Crystals of four elements: volume per atom, Debye temperature, Poisson's ratio and estimated Vickers hardness

The 6 crystals of four elements in the following table are characterised by their volume per atom, Debye temperature, Poisson's ratio and estimated Vickers hardness, each value being the result of a calculation with PET-MAD-S 1.6 in UPET.

```
crystal      structure  volume per atom (Å³)  elastic Debye temperature (K)  Poisson's ratio  estimated Vickers hardness (GPa)
Al3AsPN           Imm2                17.166                         551.87            0.252                                 9
Al3InSb2As2       Pmm2                27.369                         282.04            0.276                                 4
In4SbAsP2        P-42m                28.527                         239.34            0.306                                 4
AlGa3Sb3P           Cm                26.689                         284.22            0.251                                 5
Al5SbAs2P2        Imm2                23.124                         397.07            0.258                                 6
GaIn6As5N2         R3m                23.598                         260.98            0.313                                 4
```

Comparing the Debye temperature with the estimated Vickers hardness, one finds that the two mostly rise together, a higher Debye temperature going with a higher estimated Vickers hardness in most of the table. The Debye temperatures range from 239.34 K for In4SbAsP2 up to 551.87 K for Al3AsPN.